### Titanium-doped crystals: calculated maximum gap near the Fermi level and substitution energy

Calculations with PBEsol in the unnamed plane-wave code supply the maximum gap near the Fermi level and substitution energy of the 10 titanium-doped crystals gathered in the following table.

| crystal | crystal structure | defect | max. gap near the Fermi level (eV) | substitution energy (eV) |
|---|---|---|---|---|
| CaF2 | fluorite | Ti-doped, cell of 48 atoms | 6.0 | 3.960 |
| La2SeO2 | P-3m1 | Ti-doped, cell of 30 atoms | 1.9 | 3.402 |
| Y2O3 | P-3m1 | Ti-doped, cell of 45 atoms | 3.6 | 2.779 |
| SrMoO4 | I4_1/a | Ti-doped, cell of 24 atoms | 3.3 | 2.458 |
| MgTe | wurtzite | Ti-doped, cell of 48 atoms | 1.8 | 1.890 |
| Sc3Zn2InO8 | Cm | Ti-doped, cell of 28 atoms | 2.3 | 1.376 |
| GaP | wurtzite | Ti-doped, cell of 36 atoms | 0.8 | 0.605 |
| GaIn3P4 | Amm2 | Ti-doped, cell of 32 atoms | 0.8 | −0.081 |
| NbCu3S4 | P-43m | Ti-doped, cell of 32 atoms | 1.6 | −0.240 |
| MnNiF6 | R-3 | Ti-doped, cell of 32 atoms | 0.9 | −5.255 |

Crystals with a higher substitution energy mostly have a larger maximum gap near the Fermi level as well. An exception appears with Ti-doped La2SeO2 and Ti-doped SrMoO4. Although Ti-doped La2SeO2 has the higher substitution energy (3.402 eV against 2.458 eV), its maximum gap near the Fermi level of 1.9 eV is smaller than the 3.3 eV of Ti-doped SrMoO4. In the comparison of Ti-doped GaP with Ti-doped NbCu3S4, the tendency is also broken. Here Ti-doped GaP shows the higher substitution energy, 0.605 eV as opposed to −0.240 eV, but a maximum gap near the Fermi level of 0.8 eV that is smaller than the 1.6 eV of Ti-doped NbCu3S4.